**Formation energy, density and lattice parameter a of crystals with the cubic Laves structure**

We report the formation energy, density and lattice parameter a of 8 crystals with the cubic Laves structure, calculated at the PET-OMat-S level with UPET. Mean atomic masses are taken from the chemical formulas rather than from the calculations.

```
crystal  formation energy (eV/atom)  mean atomic mass (u)  density (g/cm³)  a (Å)
Au2Ge                        0.1899                   156            12.87  7.838
Cd2Bi                        0.1227                   145             9.20  8.555
Cu2Sn                        0.0534                    82             8.51  7.267
TaRu2                       −0.0476                   128            13.60  7.207
CsBi2                       −0.2859                   184             7.69  9.834
YNi2                        −0.4280                    69             7.46  7.163
LaRh2                       −0.6780                   115            10.04  7.698
SrPt2                       −0.8673                   159            12.99  7.876
```

At the two ends of the lattice parameter a range sit CsBi2, with 9.834 Å, and YNi2, with 7.163 Å. As a general tendency, the mean atomic mass is higher in crystals whose lattice parameter a is larger. An exception appears for Cd2Bi and Au2Ge, where Cd2Bi has the larger lattice parameter a (8.555 Å against 7.838 Å) but a lower mean atomic mass (145 u against 156 u). With almost equal lattice parameters a of 7.207 Å and 7.163 Å, TaRu2 and YNi2 still differ clearly in mean atomic mass: 128 u against 69 u.